The table lists defect formation energy and density of states near the Fermi level for 11 point defects in crystals that contain platinum. All values were calculated with r2SCAN in GPAW.

| crystal | crystal structure | defect | defect formation energy (eV) | DOS within 0.4 eV of the Fermi level (states/eV per atom) |
|---|---|---|---|---|
| PtSi | Pnma | Si-on-Pt antisite, cell of 32 atoms | 4.7 | 0.266 |
| Pd2Pt2SiGe | Pmmm | Pt-on-Si antisite, cell of 24 atoms | 3.1 | 0.369 |
| CoNiPtSi6 | P3m1 | Ni vacancy, cell of 35 atoms | 2.9 | 0.217 |
| Al8CuPtW2 | P4/mmm | W vacancy (next to 8 Al and 2 Pt), cell of 23 atoms | 2.5 | 0.326 |
| Ti2Ga2PtRh | P-6m2 | Ti vacancy, cell of 35 atoms | 2.3 | 0.628 |
| ScTaGa2Pt2 | Pmc2_1 | Pt vacancy (4-fold site), cell of 23 atoms | 2.1 | 0.527 |
| Pt4SiGe | Cmmm | Ge vacancy, cell of 23 atoms | 1.9 | 0.313 |
| Cu2Pt | I4/mmm | Pt vacancy, cell of 26 atoms | 1.5 | 0.418 |
| AlPt3 | I4/mcm | Al vacancy, cell of 31 atoms | 0.9 | 0.590 |
| PtGe2 | Pnnm | Pt-on-Ge antisite, cell of 24 atoms | 0.3 | 0.393 |
| PtRu2 | R32 | Ru-on-Pt antisite, cell of 24 atoms | -0.5 | 1.063 |

Sorting by defect formation energy roughly reverses the order by density of states near the Fermi level. The crystals with a higher defect formation energy mostly show a lower density of states near the Fermi level. Not every pair fits. For the Ti vacancy in Ti2Ga2PtRh, the defect formation energy is 2.3 eV, higher than the 0.3 eV of the Pt-on-Ge antisite in PtGe2. Its density of states near the Fermi level of 0.628 states/eV per atom is higher than the 0.393 states/eV per atom of the Pt-on-Ge antisite in PtGe2. The Si-on-Pt antisite in PtSi has the highest defect formation energy in the table: 4.7 eV. The Ru-on-Pt antisite in PtRu2 has the lowest: -0.5 eV.

Defects are treated as neutral. The reference for exchanged atoms is the pure elements.